The table below holds 8 crystals of space group Pmm2. Its columns give the band gaps. The values come from calculations with BLYP in SIESTA. The crystal structures were relaxed beforehand with PBE. Mean atomic mass needs no calculation of the crystal. The formula fixes it.

```
crystal        band gap (eV)  mean atomic mass (u)
Zr3Hf4Mn               0.000                 130.3
ZrHfTi3W3Si8           0.000                  74.3
Ti2TaNbSi2Ge2          0.000                  71.4
BaTi2PbO6              2.106                  53.6
TaNbO5                 1.401                  50.6
BaSrTi2O6              1.841                  41.7
BaCaTi2O6              2.076                  36.9
BaMgTi2O6              2.593                  35.3
```

The series BaMgTi2O6 2.593 eV, BaCaTi2O6 2.076 eV, BaSrTi2O6 1.841 eV replaces one element by the next one down its group. The band gap goes down every time. The band gap and the mean atomic mass tend to move in opposite directions. A larger band gap mostly comes with a lower mean atomic mass. Compare BaTi2PbO6 with BaSrTi2O6. The band gap of BaTi2PbO6 is larger, 2.106 eV against 1.841 eV. But the mean atomic mass of BaTi2PbO6 is higher, 53.6 u against 41.7 u. Among the crystals that contain oxygen, 5 in all, the mean band gap is 2.003 eV. Among the remaining ones it is 0.000 eV. Keep one limit in mind. Such calculations cannot show that every crystal here can be made. Some have only been described on paper.